This table holds calculated maximum shift of a host atom and outward shift of the neighbours for 16 point defects in crystals that contain silicon. The method was PET-OMat-S, and the program UPET.

| crystal | crystal structure | defect | max. shift of a host atom (Å) | mean outward shift of neighbours (Å) |
|---|---|---|---|---|
| SiGeSnN4 | Cm | Si vacancy (4-fold site), cell of 27 atoms | 1.46 | 0.4 |
| Si6GeC5 | Cm | Si vacancy (site 4 of 6), cell of 35 atoms | 1.25 | 0.2 |
| Si8Ge7Sn | R3m | Sn-on-Si antisite (site 5 of 8), cell of 48 atoms | 0.18 | 0.2 |
| ZrSiC2 | R3m | C vacancy (next to 1 Si), +3.6% biaxial strain in the (0001) plane, cell of 27 atoms | 0.11 | 0.1 |
| W2MoSi6 | Fmmm | Mo-on-Si antisite (next to 3 Mo, 5 Si and 2 W), cell of 27 atoms | 0.03 | 0.0 |
| NbWMoSi6 | Imm2 | Si vacancy (next to 2 Mo, 2 Nb, 5 Si and 1 W), cell of 26 atoms | 0.10 | 0.0 |
| SiGe | Pm | Si-on-Ge antisite (site 3 of 4), cell of 32 atoms | 0.04 | 0.0 |
| Si3Ge3N8 | R-3m | Si-on-Ge antisite (4-fold site), cell of 28 atoms | 0.08 | -0.1 |
| SiGe6 | R-3m | Ge vacancy (site 6 of 6), cell of 55 atoms | 0.33 | -0.2 |
| Si2GeC | Pm | C vacancy (site 1 of 3), cell of 23 atoms | 0.46 | -0.2 |
| Si4Ge | Imma | Si vacancy (site 2 of 4), cell of 29 atoms | 0.28 | -0.2 |
| Si5Ge5SnC | Pm | C-on-Ge antisite (site 1 of 5), cell of 24 atoms | 0.47 | -0.3 |
| Si6Ge5C | P3m1 | Si vacancy (site 3 of 6), cell of 35 atoms | 0.30 | -0.3 |
| Si3Ge7 | R3m | Ge vacancy (site 3 of 7), cell of 29 atoms | 0.35 | -0.3 |
| SiGe3S8 | C2 | S vacancy (site 2 of 4), cell of 23 atoms | 0.54 | -0.4 |
| WSiC2 | P3m1 | C-on-W antisite (site 2 of 2), cell of 32 atoms | 0.64 | -0.4 |

The maximum shift of a host atom ranges from 0.03 Å for the Mo-on-Si antisite in W2MoSi6 to 1.46 Å for the Si vacancy in SiGeSnN4. The values of the outward shift of the neighbours and of the maximum shift of a host atom appear unrelated in this table.